Cohesive energies of crystals that contain antimony

The table below gives cohesive energies for 15 crystals that contain antimony, calculated with AFQMC using the unnamed code. The atomic positions and cell shapes were taken from a prior relaxation with r2SCAN. The mean atomic mass is included for reference. It follows from the formula and involves no calculation of the crystal.

| crystal | structure | cohesive energy (eV/atom) | mean atomic mass (u) |
|---|---|---|---|
| AlSbO3 | R3m | 5.22 | 39.35 |
| B3Sb2P | Cmc2_1 | 4.47 | 51.15 |
| MgSb2O6 | C2/m | 4.35 | 40.42 |
| BSb | wurtzite | 4.15 | 66.28 |
| K2BiSbO4 | C2 | 3.84 | 59.12 |
| BaSb | P-6m2 | 3.52 | 129.55 |
| AlSb | wurtzite | 3.49 | 74.37 |
| AlSb | zinc blende | 3.48 | 74.37 |
| AlSb | P4_2/mnm | 3.40 | 74.37 |
| Al2In2SbAs3 | Amm2 | 3.38 | 78.77 |
| ZnAlSbSe | R3m | 3.16 | 73.27 |
| GaSb | zinc blende | 3.11 | 95.74 |
| Cs2Ca2SbAs | P4mm | 2.78 | 90.44 |
| Li9SbAs2 | Immm | 2.74 | 27.84 |
| Li3Sb | I4/mmm | 2.69 | 35.65 |

The cohesive energy ranges from 2.69 eV/atom for Li3Sb to 5.22 eV/atom for AlSbO3. Knowing the cohesive energy of a crystal in this table tells you little about its mean atomic mass. If you separate the 3 crystals that contain oxygen from the others, their mean cohesive energy is 4.47 eV/atom, against 3.36 eV/atom for the remainder. Compare BaSb and AlSb (zinc blende). Their cohesive energies, 3.52 eV/atom and 3.48 eV/atom, are close, while their mean atomic masses are not: 129.55 u for BaSb, 74.37 u for AlSb (zinc blende).